For this part of the work we calculated the Fermi velocity and density of states near the Fermi level of 10 crystals that contain copper, using LDA (VWN) as implemented in FLEUR MaX-R8.1, and the results are collected in the table below. All calculations start from structures that had previously been relaxed with PBE. The mean atomic mass depends only on the formula, so it is not an outcome of the calculations.

| crystal | mean atomic mass (u) | mean Fermi velocity (×10⁵ m/s) | DOS within 0.2 eV of the Fermi level (states/eV per atom) |
|---|---|---|---|
| Cu2AgSn (Heusler) | 88.4 | 11.528 | 0.227 |
| Cu2AgSn (F-43m) | 88.4 | 11.333 | 0.230 |
| AlCuAg (I4mm) | 66.1 | 10.775 | 0.238 |
| AlNiCu (Imm2) | 49.7 | 6.228 | 0.475 |
| Nb2Cu (P4/mmm) | 83.1 | 4.297 | 0.732 |
| CuO (rock salt) | 39.8 | 4.609 | 0.749 |
| TiCu2Ag (F-43m) | 70.7 | 3.056 | 0.875 |
| NiCuIrRu (Pmm2) | 103.9 | 3.045 | 0.999 |
| NiCuPt2 (P-6m2) | 128.1 | 2.654 | 1.398 |
| NiCuIr2 (P-6m2) | 126.7 | 2.115 | 1.689 |

On the whole, crystals with a higher Fermi velocity tend to have a lower density of states near the Fermi level, although the trend is not without exceptions. This tendency does not hold everywhere. CuO has a higher Fermi velocity than Nb2Cu (4.609 ×10⁵ m/s against 4.297 ×10⁵ m/s), yet its density of states near the Fermi level of 0.749 states/eV per atom is higher than the 0.732 states/eV per atom of Nb2Cu. Of all the entries, NiCuIr2 shows the highest density of states near the Fermi level, namely 1.689 states/eV per atom, and Cu2AgSn (Heusler) the lowest, namely 0.227 states/eV per atom.